Computed elastic constant C12, Young's modulus and Debye temperature for crystals of space group R32

Here are the calculated elastic constant C12, Young's modulus and Debye temperature of 7 crystals of space group R32. Method: rigid-ion Morse, run in LAMMPS.

| crystal | C12 (GPa) | Young's modulus (GPa) | elastic Debye temperature (K) |
|---|---|---|---|
| GeO2 | 29.0 | 43.5 | 291.12 |
| SiO2 | 35.2 | 62.8 | 446.46 |
| ZnSnO3 | 112.8 | 195.8 | 491.85 |
| ZnSiO3 | 187.6 | 198.5 | 603.88 |
| MgSiO3 | 177.6 | 202.1 | 725.62 |
| MgGeO3 | 139.2 | 249.2 | 687.95 |
| AlFeO3 | 177.2 | 325.9 | 815.91 |

The highest Young's modulus is found for AlFeO3 (325.9 GPa), the lowest Young's modulus for GeO2 (43.5 GPa). The Young's modulus and the Debye temperature mostly go together: a higher Young's modulus usually means a higher Debye temperature. Compare MgGeO3 and MgSiO3. MgGeO3 has a higher Young's modulus (249.2 GPa, against 202.1 GPa for MgSiO3), but a lower Debye temperature (687.95 K, against 725.62 K).